# Calculated mean nearest-neighbour distance, formation energy and density of crystals that contain barium

The table reports mean nearest-neighbour distance, formation energy and density for 12 crystals that contain barium. These values were not measured but calculated, with PBEsol in VASP. The mean atomic mass is not a result of the calculations but follows directly from the chemical formula.

<table>
<tr><th>crystal</th><th>structure</th><th>mean atomic mass (u)</th><th>mean nearest-neighbour distance (Å)</th><th>formation energy (eV/atom)</th><th>density (g/cm³)</th></tr>
<tr><td>Ba3LaSi8</td><td>Cmmm</td><td>64.63</td><td>2.6900</td><td>−0.44</td><td>4.56</td></tr>
<tr><td>Ba2TiNbO6</td><td>P4/mmm</td><td>51.14</td><td>2.1737</td><td>−3.11</td><td>6.46</td></tr>
<tr><td>BaPtO3</td><td>P6_3mc</td><td>76.08</td><td>2.1617</td><td>−1.65</td><td>8.23</td></tr>
<tr><td>BaZrSi2</td><td>Amm2</td><td>71.18</td><td>2.7194</td><td>−0.42</td><td>4.75</td></tr>
<tr><td>BaZrB2O6</td><td>R-3</td><td>34.62</td><td>1.5889</td><td>−3.01</td><td>4.40</td></tr>
<tr><td>BaSrCd4As4</td><td>C2/m</td><td>97.43</td><td>2.8101</td><td>−0.62</td><td>6.23</td></tr>
<tr><td>BaCa2Sb2</td><td>Cmc2_1</td><td>92.20</td><td>3.1860</td><td>−1.04</td><td>4.36</td></tr>
<tr><td>BaGaBO3F2</td><td>P6_3/m</td><td>37.98</td><td>1.7697</td><td>−2.87</td><td>5.16</td></tr>
<tr><td>BaSrTiSnO6</td><td>I-4</td><td>48.75</td><td>2.1276</td><td>−2.78</td><td>6.23</td></tr>
<tr><td>Ba3ZrNb2O9</td><td>Cmmm</td><td>55.53</td><td>2.2059</td><td>−3.14</td><td>6.65</td></tr>
<tr><td>Ba3CaRu2S9</td><td>P-3m1</td><td>62.85</td><td>2.5383</td><td>−1.10</td><td>4.64</td></tr>
<tr><td>Ba3Sc2HfO9</td><td>P-3m1</td><td>54.96</td><td>2.2370</td><td>−3.12</td><td>6.37</td></tr>
</table>

A broad positive relation between formation energy and mean atomic mass is seen: the crystals with a higher formation energy mostly show a higher mean atomic mass. One deviation is seen for BaGaBO3F2 compared with Ba3ZrNb2O9: the formation energy is higher for BaGaBO3F2 (−2.87 eV/atom) than for Ba3ZrNb2O9 (−3.14 eV/atom), whereas the mean atomic mass of BaGaBO3F2 (37.98 u) is lower than that of Ba3ZrNb2O9 (55.53 u). A mean formation energy of −2.81 eV/atom is obtained for the 7 crystals that contain oxygen, and one of −0.72 eV/atom for the rest.